## Crystals that contain silver, band gap, effective hole mass and effective electron mass from calculation

Table contents: band gap, effective hole mass and effective electron mass of 8 crystals that contain silver, from MS2 calculations performed with VASP 6.6.1. Structural relaxation was performed with PBEsol before the property calculations.

| crystal | structure | band gap (eV) | hole mass (mₑ) | electron mass (mₑ) |
|---|---|---|---|---|
| MgAg2SiS4 | I-4 | 2.2 | 1.2 | 0.248 |
| NaIn2AgS4 | C2/m | 1.3 | 0.9 | 0.181 |
| Ba2LaAg5S6 | C2/m | 1.4 | 0.9 | 0.574 |
| AgBi2S3Br | P2_1/m | 0.8 | 0.5 | 0.303 |
| Ba2LaAg5Te6 | C2/m | 0.9 | 0.4 | 0.530 |
| NaAgTe | P4/nmm | 0.7 | 0.2 | 0.110 |
| Na2Ag2TeSe | P4mm | 0.4 | 0.2 | 0.093 |
| Na2Ag2TeSe | P4/nmm | 0.4 | 0.2 | 0.090 |

The largest effective electron mass is found for Ba2LaAg5S6, the smallest effective electron mass for Na2Ag2TeSe (P4/nmm). The data show a general trend of effective electron mass rising with band gap. For MgAg2SiS4 and Ba2LaAg5Te6 the trend does not hold: MgAg2SiS4 has the larger band gap (2.2 eV, 0.9 eV for Ba2LaAg5Te6), and its effective electron mass of 0.248 mₑ is smaller than the 0.530 mₑ of Ba2LaAg5Te6. The tendency is also broken by NaIn2AgS4 relative to AgBi2S3Br: band gap of 1.3 eV against 0.8 eV, but effective electron mass of 0.181 mₑ against 0.303 mₑ, so the effective electron mass of NaIn2AgS4 is smaller despite its larger band gap. The 4 crystals that contain sodium have a mean effective electron mass of 0.118 mₑ, against 0.414 mₑ for the remainder.